## Calculated Poisson's ratio, Young's modulus and elastic constant C13 of crystals that contain nitrogen

The table lists the Poisson's ratio, Young's modulus and elastic constant C13 of 7 crystals that contain nitrogen, calculated with r2SCAN in the unnamed plane-wave code.

| crystal | Poisson's ratio | Young's modulus (GPa) | C13 (GPa) |
|---|---|---|---|
| Lu3InN4 (I4/mmm) | 0.209 | 321 | 106.20 |
| HfN (rock salt) | 0.256 | 415 | 113.99 |
| TaSN (P4/nmm) | 0.341 | 212 | 143.44 |
| TaMo2N3 (R32) | 0.270 | 501 | 226.02 |
| TaN (I4_1md) | 0.199 | 648 | 156.80 |
| Y3AlN4 (R-3m) | 0.278 | 241 | 90.08 |
| CdWN2 (P6_3/mmc) | 0.324 | 232 | 107.03 |

Young's modulus and Poisson's ratio mostly move in opposite directions in this set. Compare TaMo2N3 and Lu3InN4: Young's modulus 501 GPa and 321 GPa, Poisson's ratio 0.270 and 0.209. Despite the higher Young's modulus, TaMo2N3 has the higher Poisson's ratio. The highest Poisson's ratio belongs to TaSN and the lowest Poisson's ratio to TaN.